## Densities of states near the Fermi level for crystals that contain aluminium

Below are the densities of states near the Fermi level of 9 crystals that contain aluminium. These were computed, not measured. We used PBEsol as run in CP2K. We did not relax the structures here. That had been done earlier with PBE. The mean atomic mass came from the formula alone, not from the calculations.

| crystal | mean atomic mass (u) | DOS within 0.2 eV of the Fermi level (states/eV per atom) |
|---|---|---|
| Sc2AlBi3 (P-6m2) | 124 | 0.40 |
| Al3Cu3Ir2 (P-6m2) | 82 | 0.41 |
| Al2NiPtRu (I4mm) | 82 | 1.17 |
| TaAl5CuW (P4/mmm) | 70 | 0.38 |
| Ta2Al5Cu (P4/mmm) | 70 | 0.51 |
| Al4NiRhRu2 (R-3m) | 59 | 0.19 |
| BaAl4Si3 (P4/mmm) | 41 | 0.39 |
| Al7Cu (R-3m) | 32 | 0.37 |
| Al3C2F (P-4m2) | 21 | 0.14 |

We saw a tendency in the table. Where the density of states near the Fermi level was higher, the mean atomic mass was mostly higher too. An exception appeared with Ta2Al5Cu. Its density of states near the Fermi level of 0.51 states/eV per atom exceeded the 0.40 states/eV per atom of Sc2AlBi3. Its mean atomic mass of 70 u was nonetheless lower than that of Sc2AlBi3, which was 124 u.

These calculations did not show whether every crystal here can be made. Some exist only on paper.